Here we look at 7 crystals of space group P4_2/nmc. The table shows their lattice parameter c and density. We calculated these values with CHGNet 0.3.0+D3(BJ), using the chgnet package.

| crystal | c (Å) | density (g/cm³) |
|---|---|---|
| HfO2 | 5.226 | 10.46 |
| HfSe2 | 6.573 | 8.24 |
| SnO2 | 5.378 | 7.19 |
| HfS2 | 6.465 | 6.81 |
| ZrO2 | 5.223 | 5.96 |
| TiO2 | 5.319 | 4.41 |
| NaBH4 | 5.737 | 1.24 |

The lattice parameter c and the density do not follow each other in any clear way. Knowing one does not tell you the other in this table. A similar lattice parameter c does not mean a similar density. HfO2 has 5.226 Å and ZrO2 has 5.223 Å. Yet their density values are 10.46 g/cm³ and 5.96 g/cm³.